Each row is one of 6 crystals that contain arsenic, with its calculated Fermi velocity, band gap, formation energy and mean nearest-neighbour distance. The method was r2SCAN, and the program was VASP.

| crystal | structure | mean Fermi velocity (×10⁵ m/s) | band gap (eV) | formation energy (eV/atom) | mean nearest-neighbour distance (Å) |
|---|---|---|---|---|---|
| AlSbAs2 | P-4m2 | 5.36 | 0.0 | −0.0070 | 2.55 |
| In2AsP | R-3m | 6.83 | 0.0 | −0.1206 | 2.78 |
| MoAs | I4_1md | 3.61 | 0.0 | −0.2411 | 2.55 |
| Cd2AsBr | P-6m2 | 4.05 | 0.0 | −0.3667 | 2.86 |
| Cd2AsCl | P-6m2 | 3.51 | 0.0 | −0.3992 | 2.83 |
| YAs | CsCl type | 4.09 | 0.0 | −1.2514 | 3.09 |

AlSbAs2 has the highest formation energy in the table, −0.0070 eV/atom. YAs has the lowest formation energy, −1.2514 eV/atom. Formation energy and mean nearest-neighbour distance run in opposite directions, as a rule. A higher formation energy mostly comes with a smaller mean nearest-neighbour distance. In2AsP and MoAs go against this. In2AsP has the higher formation energy (−0.1206 eV/atom against −0.2411 eV/atom) but the larger mean nearest-neighbour distance (2.78 Å against 2.55 Å).